I computed the maximum gap near the Fermi level and defect formation energy for 8 silicon vacancies with PBE, using ABINIT 10.8.3, and collect the results in the following table.

\begin{tabular}{lrrrr}
\hline
crystal & crystal structure & defect & max. gap near the Fermi level (eV) & defect formation energy (eV) \\
\hline
SiO2 & P3\_121 & Si vacancy, cell of 26 atoms & 4.1 & 16.034 \\
Si3Ge2O10 & Imm2 & Si vacancy (site 1 of 2), cell of 29 atoms & 3.0 & 12.031 \\
Si2GeN4 & Pm & Si vacancy (site 1 of 4), cell of 27 atoms & 2.6 & 11.101 \\
Ge2SiN4 & Cc & Si vacancy, cell of 27 atoms & 1.3 & 9.599 \\
Si3Ge3N8 & Imm2 & Si vacancy (4-fold site), cell of 27 atoms & 1.7 & 8.585 \\
Si5SnC6 & P31m & Si vacancy (site 1 of 2), cell of 35 atoms & 1.5 & 7.753 \\
SiC & P6\_3mc & Si vacancy (site 2 of 3), cell of 47 atoms & 0.5 & 6.829 \\
PtSiS & P2\_13 & Si vacancy, cell of 23 atoms & 0.6 & 3.762 \\
\hline
\end{tabular}

Among these crystals, the defect formation energy of the Si vacancy in SiO2 is highest, at 16.034 eV, while that of the Si vacancy in PtSiS is lowest, at 3.762 eV. Crystals with a larger maximum gap near the Fermi level mostly have a higher defect formation energy as well. I note an exception in the Si vacancy in Si3Ge3N8 and the Si vacancy in Ge2SiN4: the Si vacancy in Si3Ge3N8 has the larger maximum gap near the Fermi level (1.7 eV, against 1.3 eV for the Si vacancy in Ge2SiN4), while its defect formation energy of 8.585 eV is lower than the 9.599 eV of the Si vacancy in Ge2SiN4. The defects are neutral, and their energies are for atoms exchanged with the pure elements.